Each of the 11 crystals that contain lead in the table was calculated with r2SCAN in GPAW, and the table gives the resulting effective hole mass, minimum direct gap and formation energy.

| crystal | hole mass (mₑ) | minimum direct gap (eV) | formation energy (eV/atom) |
|---|---|---|---|
| CsPbBr3 (cubic perovskite) | 0.17 | 1.993 | -1.5960 |
| KPbCl3 (cubic perovskite) | 0.20 | 2.377 | -1.6362 |
| MgPb4Se2S3 (Cm) | 0.23 | 1.325 | -0.8316 |
| MgSnPbS3 (P3m1) | 0.24 | 0.787 | -0.8670 |
| CdPbTe2 (P3m1) | 0.48 | 1.631 | -0.3978 |
| Ag3PbP7 (P2_1/m) | 0.57 | 0.913 | -0.0546 |
| Hg2Pb3S5 (C2/m) | 0.65 | 0.864 | -0.4475 |
| NbPb2BiO6 (Amm2) | 0.65 | 2.162 | -1.7942 |
| MgPbS2 (P3m1) | 0.66 | 1.874 | -1.0235 |
| HfAl2PbO6 (R32) | 1.31 | 3.581 | -2.7493 |
| MgCdGePbO6 (R3) | 1.85 | 1.093 | -1.6693 |

Of all the entries, Ag3PbP7 reaches the highest formation energy and HfAl2PbO6 the lowest, with -0.0546 eV/atom and -2.7493 eV/atom respectively. As a rule, though not without exceptions, the formation energy is lower for crystals whose minimum direct gap is larger. The tendency does not hold for CdPbTe2 and MgSnPbS3. Although the minimum direct gap of CdPbTe2 is larger (1.631 eV compared with 0.787 eV), its formation energy of -0.3978 eV/atom is higher than the -0.8670 eV/atom of MgSnPbS3. Separating the table into crystals that contain oxygen and those that do not gives mean formation energies of -2.0709 eV/atom for the 3 in the first group and -0.8568 eV/atom for the rest.